Table of Young's modulus, density and longitudinal speed of sound for crystals that contain phosphorus

I calculated the Young's modulus, density and longitudinal speed of sound of 12 crystals that contain phosphorus with LDA, using SIESTA 5.4.2, and the table lists the results.

```
crystal     structure  Young's modulus (GPa)  density (g/cm³)  longitudinal speed of sound (km/s)
Ir2P     antifluorite                  295.5           16.460                                 5.3
Y2PN           P4/mmm                  209.5            5.162                                 6.8
B2PN             P3m1                  466.3            3.222                                12.4
TaNbP2           Imm2                  304.6            9.133                                 6.5
BP           wurtzite                  370.6            3.008                                11.4
Ga4SbP3          Amm2                  115.4            4.699                                 5.4
BP        zinc blende                  366.8            3.006                                11.3
AlIn2P3         I-4m2                   96.8            4.142                                 5.5
NaCaP           P-62m                   89.2            2.439                                 6.4
GaInP2            R3m                  104.7            4.561                                 5.4
B2AsP           P-4m2                  328.8            4.231                                 9.0
In2AsP            R3m                   79.0            5.269                                 4.5
```

The highest longitudinal speed of sound in the table belongs to B2PN (12.4 km/s), the lowest to In2AsP (4.5 km/s). On the whole, the longitudinal speed of sound is higher where the Young's modulus is higher. Ir2P has a higher Young's modulus than NaCaP (295.5 GPa against 89.2 GPa), yet its longitudinal speed of sound is lower: 5.3 km/s against 6.4 km/s. The 4 crystals that contain boron have a mean longitudinal speed of sound of 11.0 km/s. The others average 5.7 km/s.